What follows is a table of volume per atom and density for 12 crystals of two elements, computed with LDA in JDFTx. I should add that the mean atomic mass was not calculated in the runs. You get it from the formula alone.

| crystal | structure | volume per atom (Å³) | density (g/cm³) | mean atomic mass (u) |
|---|---|---|---|---|
| WC | WC type | 10.11 | 16.1 | 98 |
| AlN | wurtzite | 10.15 | 3.4 | 20 |
| BP | zinc blende | 11.29 | 3.1 | 21 |
| CaF2 | fluorite | 12.55 | 3.4 | 26 |
| Li2S | antifluorite | 14.38 | 1.8 | 15 |
| BaF2 | P6_3/mmc | 15.62 | 6.2 | 58 |
| ScAl3 | Cu3Au type | 16.33 | 3.2 | 31 |
| SrIr2 | cubic Laves | 18.19 | 14.4 | 157 |
| InP | wurtzite | 24.66 | 4.9 | 73 |
| InAs | wurtzite | 27.48 | 5.7 | 95 |
| PbTe | CsCl type | 29.83 | 9.3 | 167 |
| MnI2 | CdI2 type | 31.26 | 5.5 | 103 |

As a rough guide, the crystals whose density is higher are mostly also the ones whose mean atomic mass is higher. Compare WC with PbTe: the density is 16.1 g/cm³ for WC and 9.3 g/cm³ for PbTe, so WC has the higher density. Even so, its mean atomic mass of 98 u is lower than the 167 u of PbTe.

You might expect the crystal with heavier atoms to be denser, but PbTe is the less dense one. Its atoms occupy 29.83 Å³ each, compared with 10.11 Å³ in WC. As density is mean atomic mass divided by volume per atom, the larger volume is what tips the balance. Of the crystals in the table, WC has the highest density (16.1 g/cm³) and Li2S the lowest density (1.8 g/cm³).